This table contains calculated band gap and net spin moment per atom for 8 crystals that contain oxygen. Method: revTPSS. Program: VASP. The calculations used structures previously relaxed with PBE. Mean atomic masses are taken from the formulas, not from the calculations.

| crystal | structure | band gap (eV) | net moment per atom (μB) | mean atomic mass (u) |
|---|---|---|---|---|
| AlFeBi2O6 | Amm2 | 1.30 | 0.50 | 59.7 |
| ScFe2BiO6 | R3 | 1.17 | 0.00 | 46.2 |
| ScFeBi2O6 | Cm | 0.98 | 0.50 | 61.5 |
| TiFeBi2O6 | Amm2 | 0.30 | 0.40 | 61.8 |
| Ti3NbO8 | C2/m | 0.00 | 0.07 | 30.4 |
| FeO | NiAs type | 0.00 | 2.00 | 35.9 |
| Nb3VO8 | Cmmm | 0.00 | 0.28 | 38.1 |
| CoGe2TeO6 | Fm-3m | 0.00 | 0.30 | 42.8 |

Crystals with a larger band gap tend to have a higher mean atomic mass. The tendency does not hold in every case. Compare AlFeBi2O6 and TiFeBi2O6: the former has the larger band gap (1.30 eV against 0.30 eV), but its mean atomic mass is lower (59.7 u against 61.8 u). Among the 4 crystals that contain bismuth, the band gap averages 0.94 eV. The other crystals average 0.00 eV.